# Calculated elastic constant C33 and elastic constant C12 for crystals that contain silicon

Values of elastic constant C33 and elastic constant C12 for 17 crystals that contain silicon are given below. They were computed with CP2K 2026.2 using LDA.

\begin{tabular}{lrrr}
\hline
crystal & structure & C33 (GPa) & C12 (GPa) \\
\hline
Si3Ge & R-3m & 192 & 49.9 \\
Si3Sb4 & P6\_3/m & 69 & 24.8 \\
Si4Ge5Sn & I-4 & 136 & 41.0 \\
SiO2 & rutile & 735 & 211.1 \\
Si5Pb & P3m1 & 166 & 53.0 \\
SiS2 & P3\_221 & 129 & 33.8 \\
Si3Ge3N8 & R3 & 492 & 144.6 \\
Si3Sn & P3m1 & 182 & 51.2 \\
MoSiGe & I4mm & 445 & 112.5 \\
SiC & P-6m2 & 560 & 89.0 \\
Si3Sn2C & P3m1 & 203 & 53.2 \\
Si3Ge2Sn & P3m1 & 167 & 41.1 \\
SiPbSb2 & R3m & 31 & 0.5 \\
SiGe & R-3m & 184 & 45.4 \\
Si3C & R-3m & 235 & 97.9 \\
Si2SnC3 & I-4m2 & 332 & 28.5 \\
TiSiC2 & P-4m2 & 320 & 71.9 \\
\hline
\end{tabular}

Elastic constant C33 ranges from 31 GPa for SiPbSb2 to 735 GPa for SiO2. A higher elastic constant C33 mostly goes with a higher elastic constant C12. The tendency does not hold for Si2SnC3 compared with Si5Pb. Although Si2SnC3 has the higher elastic constant C33 (332 GPa, against 166 GPa for Si5Pb), its elastic constant C12 of 28.5 GPa is lower than the 53.0 GPa of Si5Pb.